## Computed volume per atom and net spin moment per atom outside the frozen 4f shells for crystals that contain iron

The table lists the volume per atom and net spin moment per atom outside the frozen 4f shells of 6 crystals that contain iron, calculated with PBE in VASP 6.6.1.

| crystal | volume per atom (Å³) | net moment per atom, without frozen 4f (μB) |
|---|---|---|
| Dy6AlFe2 (Immm) | 24.80 | 0.22 |
| Dy2ScFe2 (P4/mbm) | 21.06 | 0.43 |
| Er3CrFeS7 (P6_3) | 19.70 | 0.00 |
| Tb2FeSi2 (C2/m) | 19.12 | 0.00 |
| Tm3FeSi3 (C2/m) | 18.91 | 0.00 |
| Pr3Al4Ga4Fe3 (Immm) | 18.82 | 0.00 |

In general, the volume per atom is larger where the net spin moment per atom outside the frozen 4f shells is larger, although the trend is not strict. The tendency does not hold for Dy2ScFe2 compared with Dy6AlFe2. Although the net spin moment per atom outside the frozen 4f shells of Dy2ScFe2 is larger, 0.43 μB as opposed to 0.22 μB, its volume per atom of 21.06 Å³ is smaller than the 24.80 Å³ of Dy6AlFe2. The volume per atom ranges from 18.82 Å³ for Pr3Al4Ga4Fe3 to 24.80 Å³ for Dy6AlFe2.